Using VASP at the r2SCAN+rVV10 level, we obtain the work function and density of states near the Fermi level for 10 films with (100) faces. The table below summarizes them. A relaxation with r2SCAN precedes these calculations and fixes the crystal structures.

| crystal | crystal structure | film | work function (eV) | DOS within 0.2 eV of the Fermi level (states/eV per atom) |
|---|---|---|---|---|
| Sr2AlPd2(100) | Fdd2 | 7.7 Å | 3.02 | 0.683 |
| TiSi(100) | Cmmm | 5.4 Å | 4.01 | 0.825 |
| ThOsSi3(100) | I4mm | 12.6 Å | 4.24 | 0.406 |
| Al2CoNi(100) | P2_1 | 13.7 Å | 4.67 | 0.603 |
| NiAs2(100) | Pnnm | 4.7 Å | 4.95 | 0.605 |
| NiIrSi2(100) | Pmn2_1 | 6.9 Å | 5.01 | 0.486 |
| CoNi2Si6(100) | I4/mmm | 7.6 Å | 5.03 | 0.237 |
| PdPtSi(100) | I-4m2 | 12.1 Å | 5.09 | 0.295 |
| NiPtGe2(100) | Pmn2_1 | 3.6 Å | 5.11 | 0.463 |
| NiSi2P3(100) | Imm2 | 5.2 Å | 5.22 | 0.375 |

As a rule, though not without exception, the crystals with the larger work function show the lower density of states near the Fermi level. Compare NiAs2(100) with ThOsSi3(100). The work function of NiAs2(100) is larger (4.95 eV against 4.24 eV), while its density of states near the Fermi level is higher (0.605 states/eV per atom against 0.406 states/eV per atom).